Using MACE-MPA-0+D3(BJ) as implemented in MACE, we computed the volume per atom and elastic constant C12 of 11 crystals that contain barium, and the table shows them side by side.

| crystal | volume per atom (Å³) | C12 (GPa) |
|---|---|---|
| BaHfAl2O6 (P4/mmm) | 10.62 | 174 |
| BaZrAl2O6 (P4/mmm) | 10.64 | 155 |
| BaCaTi2O6 (Fm-3m) | 12.23 | 116 |
| BaCaSb4O12 (P-31m) | 14.75 | 101 |
| Ba2ZrPbO6 (P4/mmm) | 15.62 | 98 |
| Ba2YBiO6 (P4/mmm) | 16.23 | 96 |
| BaSrZr2O6 (Fm-3m) | 14.86 | 81 |
| BaSr2Si6N2O12 (P-3) | 13.16 | 55 |
| BaGeCO (P3m1) | 17.83 | 47 |
| Cs2BaPbCl6 (P4/mmm) | 39.85 | 7 |
| CsBaBr2Cl (P4/mmm) | 46.97 | 2 |

At the top stands BaHfAl2O6, whose elastic constant C12 of 174 GPa is the highest in the table. At the other end lies CsBaBr2Cl, at 2 GPa. Crystals with a higher elastic constant C12 tend to have a smaller volume per atom. The rule does not hold for every pair. Ba2ZrPbO6 has a higher elastic constant C12 than BaSr2Si6N2O12 (98 GPa against 55 GPa), yet a larger volume per atom (15.62 Å³ against 13.16 Å³).